Table of density, minimum direct gap and volume per atom, calculated with r2SCAN in GPAW 26.7.0, covering 16 crystals that contain cadmium. The column of mean atomic mass was worked out from the formulae, not calculated.

<table>
<tr><th>crystal</th><th>density (g/cm³)</th><th>minimum direct gap (eV)</th><th>mean atomic mass (u)</th><th>volume per atom (Å³)</th></tr>
<tr><td>HgCdTe2 (Pmc2_1)</td><td>6.68</td><td>0.4</td><td>142</td><td>35.29</td></tr>
<tr><td>CdSnSe2 (P-4m2)</td><td>4.87</td><td>0.9</td><td>97</td><td>33.18</td></tr>
<tr><td>Cd3Te2Se (I-4m2)</td><td>5.67</td><td>1.0</td><td>112</td><td>32.79</td></tr>
<tr><td>ZnCdTe2 (I-42d)</td><td>5.72</td><td>1.5</td><td>108</td><td>31.44</td></tr>
<tr><td>CdTe (P6_422)</td><td>6.39</td><td>0.7</td><td>120</td><td>31.19</td></tr>
<tr><td>MgCdTeSe (Pmm2)</td><td>4.63</td><td>1.7</td><td>86</td><td>30.77</td></tr>
<tr><td>CdCu2GeTe4 (I-42m)</td><td>5.98</td><td>0.2</td><td>103</td><td>28.53</td></tr>
<tr><td>Cd3HgSe2S2 (P3m1)</td><td>5.79</td><td>0.7</td><td>95</td><td>27.25</td></tr>
<tr><td>Cd4Hg2SeS5 (P3m1)</td><td>5.76</td><td>0.4</td><td>91</td><td>26.20</td></tr>
<tr><td>Cd4SeS3 (Pm)</td><td>4.96</td><td>1.4</td><td>78</td><td>26.14</td></tr>
<tr><td>ZnCd5Se3S3 (P3m1)</td><td>5.11</td><td>1.1</td><td>80</td><td>25.99</td></tr>
<tr><td>MgZnCdSe3 (P3m1)</td><td>4.70</td><td>1.6</td><td>73</td><td>25.83</td></tr>
<tr><td>CdPb2SeS2 (I4/mmm)</td><td>7.28</td><td>1.2</td><td>112</td><td>25.46</td></tr>
<tr><td>CdSe (P3_221)</td><td>6.30</td><td>1.0</td><td>96</td><td>25.23</td></tr>
<tr><td>In2CdGeP4 (I-42m)</td><td>4.65</td><td>1.1</td><td>67</td><td>24.05</td></tr>
<tr><td>SrCd3F8 (Pm-3m)</td><td>5.80</td><td>4.3</td><td>48</td><td>13.77</td></tr>
</table>

Range of volume per atom: from 13.77 Å³ for SrCd3F8 up to 35.29 Å³ for HgCdTe2. There is a general tendency here for a higher mean atomic mass to go with a larger volume per atom. CdPb2SeS2 goes against this: its mean atomic mass is higher than that of MgCdTeSe (112 u against 86 u), yet its volume per atom of 25.46 Å³ is smaller than the 30.77 Å³ of MgCdTeSe. Averaged over the 6 crystals that contain tellurium, the volume per atom is 31.67 Å³. The remaining crystals average 25.31 Å³.